The table lists the distance to the site's neighbours and change in volume per atom of 8 point defects in crystals that contain niobium, which we calculate with r2SCAN in VASP.

| crystal | crystal structure | defect | mean distance to neighbours (Å) | change in volume (%) |
|---|---|---|---|---|
| La2TaNbO8 | P2 | Y-doped, cell of 24 atoms | 2.42 | -2.7 |
| TaNb2VN4 | Pmm2 | Ti-doped, cell of 32 atoms | 2.17 | -0.7 |
| Hf2NbCN2 | P3m1 | Zr-doped, cell of 24 atoms | 2.27 | 0.4 |
| TaNb2N3 | P-6m2 | 16.7% O | 2.29 | 0.6 |
| NbVN2 | Pmm2 | 12.5% Sb | 2.31 | 1.4 |
| NbN | NiAs type | Sb-doped, cell of 36 atoms | 2.38 | 1.7 |
| Ti3Nb3Al2C4 | P3m1 | 16.7% Sc | 2.20 | 1.8 |
| HfTa2Nb4N7 | C2/m | Bi-doped, cell of 42 atoms | 2.36 | 2.9 |

The distance to the site's neighbours does not follow the change in volume per atom in any clear way across these crystals. The distance to the site's neighbours is largest for Y-doped La2TaNbO8, at 2.42 Å, and smallest for Ti-doped TaNb2VN4, at 2.17 Å.